**Computed Debye temperature and Young's modulus of crystals that contain carbon**

This memo reports Debye temperature and Young's modulus for 19 crystals that contain carbon. All values come from PBE calculations in the unnamed plane-wave code.

```
crystal,structure,elastic Debye temperature (K),Young's modulus (GPa)
Fe8CN,Fm-3m,272,64.0
SiGe3Sn3C,R3m,275,78.0
GePb4C3,P-43m,225,81.0
Fe4C,Pm-3m,387,131.3
GeSn4C3,P-43m,363,135.6
ZrSnC2,P3m1,409,150.9
TaSiC2,P-4m2,407,166.5
Sc4C3N,Pm-3m,692,227.4
HfMoCN,P3m1,481,299.8
Sc4CN3,Pm-3m,822,322.3
SiC,P-6m2,1066,371.8
ZrHfC2,P4/mmm,595,410.6
Ge3C5,P-43m,846,411.5
SiC,zinc blende,1146,432.4
HfC,rock salt,536,432.7
TiC,rock salt,923,436.8
HfTiMo2C4,C2/m,683,460.5
SiC,rock salt,1137,467.1
TiNbC2,P4/mmm,851,499.1
```

At 499.1 GPa, the Young's modulus of TiNbC2 is the highest in the set. Fe8CN has the lowest, 64.0 GPa. Crystals with a higher Debye temperature mostly have a higher Young's modulus as well. SiC (P-6m2) and HfTiMo2C4 go the other way. SiC (P-6m2) has the higher Debye temperature, 1066 K against 683 K, and still its Young's modulus is lower, 371.8 GPa against 460.5 GPa.